This table holds defect formation energy and maximum gap near the Fermi level of 14 hydrogen interstitials, all worked out by calculation in Quantum ESPRESSO with PBEsol.

| crystal | crystal structure | defect | defect formation energy (eV) | max. gap near the Fermi level (eV) |
|---|---|---|---|---|
| CdSe | wurtzite | H interstitial, cell of 37 atoms | 1.59 | 0.473 |
| GaAlP2 | P-4m2 | H interstitial, cell of 33 atoms | 1.76 | 0.824 |
| HfGe5N8 | I-4 | H interstitial, cell of 29 atoms | 0.82 | 1.089 |
| SiC | wurtzite | H interstitial, cell of 49 atoms | 2.57 | 1.250 |
| Na5BrCl4 | R-3m | H interstitial, cell of 31 atoms | 2.33 | 1.465 |
| Zn4SiSnO8 | I-4 | H interstitial, cell of 29 atoms | 0.43 | 1.608 |
| KLiTa2O6 | Pmm2 | H interstitial, cell of 31 atoms | 0.49 | 2.119 |
| Zr3GeO8 | Cmmm | H interstitial, cell of 25 atoms | 0.69 | 2.519 |
| LiBO2 | I-42d | H interstitial, cell of 33 atoms | 3.74 | 2.548 |
| AlGa3GeO8 | Cm | H interstitial, cell of 27 atoms | 1.51 | 2.576 |
| Na3VO4 | I-42m | H interstitial, +2.4% biaxial strain in the (001) plane, cell of 33 atoms | 1.20 | 3.137 |
| Zr3TiO8 | I-42m | H interstitial, cell of 25 atoms | 1.87 | 3.330 |
| SiO2 | P4_32_12 | H interstitial, cell of 25 atoms | 2.39 | 3.373 |
| LiTaO3 | R3c | H interstitial, cell of 41 atoms | 1.19 | 3.481 |

The maximum gap near the Fermi level and the defect formation energy show no obvious connection here. The defect formation energy ranges from 0.43 eV for the H interstitial in Zn4SiSnO8 to 3.74 eV for the H interstitial in LiBO2. The H interstitial in LiBO2 and the H interstitial in AlGa3GeO8 have nearly the same maximum gap near the Fermi level (2.548 eV and 2.576 eV) but clearly different defect formation energy: 3.74 eV against 1.51 eV. The defects are neutral. Their energies are for atoms exchanged with the pure elements.